I ran PET-OMAD-S+D3(BJ) calculations in UPET 0.3.1 for 10 crystals of three elements, and the table collects the resulting elastic constant C44, formation energy and density.

```json
[
  {"crystal": "GaAlP2", "structure": "P-4m2", "C44 (GPa)": 57, "formation energy (eV/atom)": -0.440, "density (g/cm³)": 3.3},
  {"crystal": "Mg3Te2S", "structure": "P3m1", "C44 (GPa)": 9, "formation energy (eV/atom)": -0.955, "density (g/cm³)": 3.5},
  {"crystal": "Zn2PCl", "structure": "P3m1", "C44 (GPa)": 8, "formation energy (eV/atom)": -0.370, "density (g/cm³)": 3.9},
  {"crystal": "Cd6SeS5", "structure": "P-4m2", "C44 (GPa)": 22, "formation energy (eV/atom)": -0.632, "density (g/cm³)": 5.2},
  {"crystal": "BiSb3S6", "structure": "R3m", "C44 (GPa)": 33, "formation energy (eV/atom)": -0.401, "density (g/cm³)": 5.6},
  {"crystal": "GaInSb2", "structure": "P3m1", "C44 (GPa)": 19, "formation energy (eV/atom)": -0.005, "density (g/cm³)": 5.8},
  {"crystal": "ScInN2", "structure": "I4_1/amd", "C44 (GPa)": 134, "formation energy (eV/atom)": -1.035, "density (g/cm³)": 6.7},
  {"crystal": "TiRhAs", "structure": "half-Heusler", "C44 (GPa)": 71, "formation energy (eV/atom)": -0.883, "density (g/cm³)": 7.8},
  {"crystal": "GaInN2", "structure": "R-3m", "C44 (GPa)": 106, "formation energy (eV/atom)": -0.078, "density (g/cm³)": 8.2},
  {"crystal": "Hf2SiN4", "structure": "I-42d", "C44 (GPa)": 117, "formation energy (eV/atom)": -1.590, "density (g/cm³)": 8.8}
]
```

Looking at the elastic constant C44, the range runs from 8 GPa for Zn2PCl up to 134 GPa for ScInN2. The density and the elastic constant C44 broadly move together here. A higher density usually means a higher elastic constant C44, though not in every case. The trend does not hold everywhere. GaInSb2 has a higher density than GaAlP2 (5.8 g/cm³ vs. 3.3 g/cm³), and still its elastic constant C44 (19 GPa) is lower than that of GaAlP2 (57 GPa). The mean elastic constant C44 is 119 GPa for the 3 crystals that contain nitrogen and 31 GPa for all the others.